Calculated ionisation energy, electron affinity and surface energy of films that contain oxygen

For this exercise, 11 films that contain oxygen were calculated with PBE in Quantum ESPRESSO, and the table gives their ionisation energy, electron affinity and surface energy.

```json
[
  {"crystal": "SnO2(100)", "crystal structure": "I4/m", "film": "10.8 Å", "ionisation energy (eV)": 7.226, "electron affinity (eV)": 6.5, "surface energy (J/m²)": 0.8},
  {"crystal": "HfSiO4(010)", "crystal structure": "Cmmm", "film": "13.1 Å", "ionisation energy (eV)": 7.151, "electron affinity (eV)": 5.4, "surface energy (J/m²)": 1.1},
  {"crystal": "Al2O3(10-11)", "crystal structure": "R-3c", "film": "4.0 Å", "ionisation energy (eV)": 7.055, "electron affinity (eV)": 3.6, "surface energy (J/m²)": 1.9},
  {"crystal": "TiO2(101)", "crystal structure": "rutile", "film": "5.0 Å", "ionisation energy (eV)": 6.955, "electron affinity (eV)": 4.4, "surface energy (J/m²)": 0.8},
  {"crystal": "ZrTiO4(010)", "crystal structure": "P2_12_12", "film": "5.1 Å", "ionisation energy (eV)": 6.702, "electron affinity (eV)": 3.8, "surface energy (J/m²)": 0.9},
  {"crystal": "TaNbO5(100)", "crystal structure": "Pmn2_1", "film": "9.6 Å", "ionisation energy (eV)": 6.224, "electron affinity (eV)": 4.1, "surface energy (J/m²)": 0.7},
  {"crystal": "ZnO(10-10)", "crystal structure": "wurtzite", "film": "14.2 Å", "ionisation energy (eV)": 5.838, "electron affinity (eV)": 5.0, "surface energy (J/m²)": 0.8},
  {"crystal": "Y2Te2O(11-20)", "crystal structure": "P-6m2", "film": "4.0 Å", "ionisation energy (eV)": 4.220, "electron affinity (eV)": 3.5, "surface energy (J/m²)": 0.5},
  {"crystal": "Li2O(111)", "crystal structure": "antifluorite", "film": "16.0 Å", "ionisation energy (eV)": 3.936, "electron affinity (eV)": 1.0, "surface energy (J/m²)": 0.5},
  {"crystal": "Ba2SnO4(001)", "crystal structure": "I4/mmm", "film": "13.4 Å", "ionisation energy (eV)": 3.683, "electron affinity (eV)": 1.4, "surface energy (J/m²)": 0.5},
  {"crystal": "BaSrO2(11-20)", "crystal structure": "R-3m", "film": "3.8 Å", "ionisation energy (eV)": 3.147, "electron affinity (eV)": 1.3, "surface energy (J/m²)": 0.6}
]
```

Al2O3(10-11) and TiO2(101) have nearly the same ionisation energy (7.055 eV and 6.955 eV), but clearly different surface energies (1.9 J/m² and 0.8 J/m²). If we order the crystals by ionisation energy, the surface energy mostly increases along the list as well. Check SnO2(100) and Al2O3(10-11) for yourself. SnO2(100) has the higher ionisation energy (7.226 eV, against 7.055 eV for Al2O3(10-11)), yet its surface energy (0.8 J/m²) is lower than that of Al2O3(10-11) (1.9 J/m²).